# Calculated work function, surface energy and density of states near the Fermi level for films that contain palladium

The table lists work function, surface energy and density of states near the Fermi level for 10 films that contain palladium. All values are calculated with PBEsol in the unnamed plane-wave code.

```
crystal           crystal structure    film  work function (eV)  surface energy (J/m²)  DOS within 0.2 eV of the Fermi level (states/eV per atom)
PdSe2(010)                     Pa-3   9.5 Å               4.810                  0.348                                                      0.407
PdPt2Sn6(10-10)               P-3m1  11.8 Å               4.424                  0.865                                                      0.479
Pd4S(001)                   P-42_1c   8.3 Å               4.821                  1.573                                                      0.614
PdSi(100)                      Pnma  11.1 Å               4.877                  1.813                                                      0.363
NiPdSi2(010)                 Pmn2_1  21.5 Å               4.823                  1.938                                                      0.347
Ni3Pd2PtSi3(010)               Amm2  21.0 Å               4.839                  2.006                                                      0.273
FePd(10-10)                    R-3m   6.2 Å               4.684                  2.027                                                      0.904
NiPd(110)                    P4/mmm   9.4 Å               5.088                  2.115                                                      1.660
PdPtSi2(010)                 Pmc2_1   6.0 Å               4.935                  2.193                                                      0.519
PdPtW(100)                     Imm2   6.9 Å               4.934                  2.855                                                      0.780
```

Where work function is larger, surface energy is mostly higher as well. Against the trend, PdSi(100) has a larger work function than FePd(10-10), 4.877 eV against 4.684 eV, while its surface energy of 1.813 J/m² is lower than the 2.027 J/m² of FePd(10-10).